**The calculated shear modulus and elastic constant C44 of a set of crystals of space group Im-3m**

Here are 8 crystals of space group Im-3m, each with its shear modulus and elastic constant C44 as calculated using SevenNet-l3i5 in SevenNet.

| crystal | shear modulus (GPa) | C44 (GPa) |
|---|---|---|
| Fe7Ru | 57.3 | 114 |
| Ti3Co5 | 39.0 | 63 |
| Fe5Mo3 | 77.2 | 123 |
| Al7Pd3 | 24.3 | 18 |
| Ti3Ru5 | 67.8 | 70 |
| Cd7Pd3 | 10.2 | 9 |
| RuW7 | 91.2 | 109 |
| Zr4Ni7Ge6 | 59.6 | 60 |

No crystal in the table has a shear modulus above that of RuW7, which comes to 91.2 GPa, and none falls below that of Cd7Pd3, at 10.2 GPa. The shear modulus and the elastic constant C44 move together for most of these crystals, a higher shear modulus generally coming with a higher elastic constant C44. One pair that breaks the pattern is Ti3Ru5 and Fe7Ru. Although Ti3Ru5 has a higher shear modulus (67.8 GPa, compared with 57.3 GPa for Fe7Ru), its elastic constant C44 is lower (70 GPa, compared with 114 GPa). A mean shear modulus of 72.1 GPa for the 3 crystals that contain ruthenium compares with 42.1 GPa for all the others.